Here are the calculated volume per atom, formation energy, density of states near the Fermi level and density of 7 crystals that contain zirconium. Method: SOGGA, run in VASP 6.6.1.

| crystal | structure | volume per atom (Å³) | formation energy (eV/atom) | DOS within 0.2 eV of the Fermi level (states/eV per atom) | density (g/cm³) |
|---|---|---|---|---|---|
| ZrPb2 | Cmcm | 24.297 | -0.147 | 0.366 | 11.52 |
| ZrGa2 | Cmcm | 17.704 | -0.526 | 0.604 | 7.21 |
| ZrSn2 | Cmcm | 22.110 | -0.574 | 0.355 | 8.23 |
| Zr6AlSnC2 | Fm-3m | 18.124 | -0.620 | 0.541 | 6.57 |
| ZrGe2 | Cmcm | 17.545 | -0.757 | 0.258 | 7.46 |
| ZrSi | Cmcm | 17.133 | -1.095 | 0.280 | 5.78 |
| ZrSe | NiAs type | 19.073 | -1.433 | 0.343 | 7.41 |

The density and the volume per atom mostly go together: a higher density usually means a larger volume per atom. ZrGe2 is an exception. Its density is higher than that of Zr6AlSnC2 (7.46 g/cm³ against 6.57 g/cm³), but its volume per atom is smaller (17.545 Å³ against 18.124 Å³).

We get density from the mean atomic mass over the volume per atom. For u and Å³, the factor 1.6605 converts the result to g/cm³. Going down the group gives a steady rise in volume per atom: ZrGe2 17.545 Å³, ZrSn2 22.110 Å³, ZrPb2 24.297 Å³.